## Calculated volume per atom and effective electron mass of crystals that contain hafnium

We calculated the volume per atom and effective electron mass of 16 crystals that contain hafnium with r2SCAN+D3(BJ), using VASP, and the results are listed below. We list the mean atomic mass for reference. It is obtained from the formula alone.

| crystal | volume per atom (Å³) | electron mass (mₑ) | mean atomic mass (u) |
|---|---|---|---|
| HfSnCl8 (P-1) | 26.8 | 1.971 | 58.1 |
| ZrHfSn2S8 (Pm) | 22.8 | 0.764 | 63.6 |
| ZrHfS4 (P-3m1) | 22.4 | 0.776 | 66.3 |
| Hf2TiS6 (C2/m) | 21.1 | 0.740 | 66.4 |
| HfSn2S6 (C2/m) | 22.9 | 0.769 | 67.6 |
| Hf4TiSnS12 (P-1) | 21.9 | 0.705 | 70.3 |
| HfSn2SeS5 (P3m1) | 23.3 | 0.495 | 72.8 |
| Hf2SnS6 (C2/m) | 22.6 | 0.600 | 74.2 |
| Hf2Sn2SeS7 (P3m1) | 23.0 | 0.538 | 74.8 |
| HfSnSe3S (P3m1) | 24.8 | 0.406 | 94.4 |
| HfSeS (C2/m) | 23.8 | 0.596 | 96.5 |
| Hf4TiSe10 (C2/m) | 24.5 | 0.626 | 103.4 |
| Hf2Se3S (Pm) | 24.4 | 0.496 | 104.3 |
| Hf2Se3S (P-3m1) | 24.4 | 0.475 | 104.3 |
| Hf4PtSe8S2 (P3m1) | 23.8 | 0.517 | 107.0 |
| HfPtSe4 (P2/m) | 23.4 | 0.333 | 114.9 |

If you compare pairs of crystals, the one with the larger effective electron mass mostly has the lower mean atomic mass. Compare Hf4TiSe10 with HfSn2SeS5: Hf4TiSe10 has a larger effective electron mass (0.626 mₑ versus 0.495 mₑ), and still its mean atomic mass of 103.4 u is higher than the 72.8 u of HfSn2SeS5. The mean effective electron mass is 0.498 mₑ for the 9 crystals that contain selenium and 0.904 mₑ for all others. Among these crystals, HfSnCl8 has the largest effective electron mass (1.971 mₑ) and HfPtSe4 the smallest (0.333 mₑ).